Calculated density of states near the Fermi level and net spin moment per atom for films that contain titanium

Here are calculated values for 11 films that contain titanium, covering density of states near the Fermi level and net spin moment per atom, obtained with PBE using FLEUR.

\begin{tabular}{lrrrr}
\hline
crystal & crystal structure & film & DOS within 0.2 eV of the Fermi level (states/eV per atom) & net moment per atom (μB) \\
\hline
Ti2Fe3Co5(110) & – & 10 Å, Ti at the surface & 0.767 & 1.35 \\
TiMnCo2(110) & Heusler & 4.1 Å & 0.946 & 1.03 \\
TiTa(110) & – & 9 Å, Ti at the surface & 1.738 & 0.46 \\
Ti9SnPb2(0001) & – & 7 Å, Pb at the surface & 1.387 & 0.45 \\
Ti2Al3(111) & – & 12 Å, Ti at the surface & 0.822 & 0.45 \\
TiAlFe2(110) & – & 8 Å, Ti at the surface & 1.095 & 0.31 \\
Ti3Ag(111) & Cu3Au type & 4.7 Å & 1.626 & 0.30 \\
Ti5Al9Ag6(100) & – & 10 Å, Ag at the surface & 0.751 & 0.10 \\
TiTa2VSi4(100) & – & 7 Å, V at the surface & 0.813 & 0.08 \\
TiAu3(100) & I4/mmm & 8.5 Å & 0.744 & 0.06 \\
Ti2CuSi(010) & – & 7 Å, Cu at the surface & 1.107 & 0.05 \\
\hline
\end{tabular}

In this table the density of states near the Fermi level and the net spin moment per atom show no clear relation to each other. Ti2Fe3Co5(110) has the largest net spin moment per atom in the table at 1.35 μB, while Ti2CuSi(010) has the smallest at 0.05 μB.